We run VASP 6.6.1 with PBEsol on 14 crystals of space group R3 and report their calculated density and effective electron mass in the table.

| crystal | density (g/cm³) | electron mass (mₑ) |
|---|---|---|
| In2GeSnO6 | 6.7 | 0.545 |
| ZnCd5S6 | 4.8 | 0.126 |
| ZrHf3Zn4O12 | 7.8 | 0.408 |
| YAlIn2O6 | 6.1 | 0.302 |
| Y2AlInO6 | 5.8 | 0.431 |
| MgIn2GeO6 | 6.3 | 0.230 |
| KLiTaNbSe6 | 5.6 | 0.445 |
| LuGaIn2O6 | 7.9 | 0.248 |
| Na5Li3HfO6 | 3.9 | 0.464 |
| AlIn3O6 | 6.7 | 0.204 |
| AlIn3S6 | 4.5 | 0.105 |
| Al2GaBiO6 | 7.0 | 0.586 |
| V2AgHO6 | 4.9 | 1.670 |
| Mg3Zn3Se2S4 | 3.5 | 0.164 |

The density ranges from 3.5 g/cm³ for Mg3Zn3Se2S4 to 7.9 g/cm³ for LuGaIn2O6. The effective electron mass does not follow the density in any clear way here.